Young's modulus, bulk modulus and volume per atom of crystals that contain arsenic

The table below lists the Young's modulus, bulk modulus and volume per atom of 12 crystals that contain arsenic, all calculated with PET-OMat-S in UPET 0.3.1.

| crystal | Young's modulus (GPa) | bulk modulus (GPa) | volume per atom (Å³) |
|---|---|---|---|
| Na2PdAs2 (Cmcm) | 26.6 | 25 | 23.31 |
| MgAg2HgAs2S6 (P1) | 35.8 | 27 | 23.15 |
| AlGaIn2Sb2As2 (P1) | 65.2 | 46 | 29.75 |
| Ga3In2As5 (C2) | 77.9 | 54 | 26.01 |
| Al3Sb2As (Imm2) | 78.5 | 54 | 27.83 |
| Ga2InAsP2 (I-4m2) | 92.3 | 64 | 23.64 |
| Al3Ga2As5 (R3m) | 98.8 | 64 | 23.65 |
| Al4As3P (Pm-3m) | 110.7 | 85 | 18.05 |
| Hf2Ni8As3P (Amm2) | 175.6 | 177 | 13.00 |
| HfNi4AsP (Cmmm) | 187.0 | 184 | 12.72 |
| TaAs (WC type) | 251.9 | 168 | 17.63 |
| Nb4AsP3 (C2) | 252.5 | 178 | 16.60 |

Crystals with a higher bulk modulus tend to have a smaller volume per atom. An example of an exception is provided by Al3Sb2As and Na2PdAs2. The bulk modulus is higher for Al3Sb2As (54 GPa) than for Na2PdAs2 (25 GPa), but the volume per atom is larger for Al3Sb2As, at 27.83 Å³ against 23.31 Å³. Among these crystals, AlGaIn2Sb2As2 has the largest volume per atom, at 29.75 Å³, while HfNi4AsP has the smallest, at 12.72 Å³.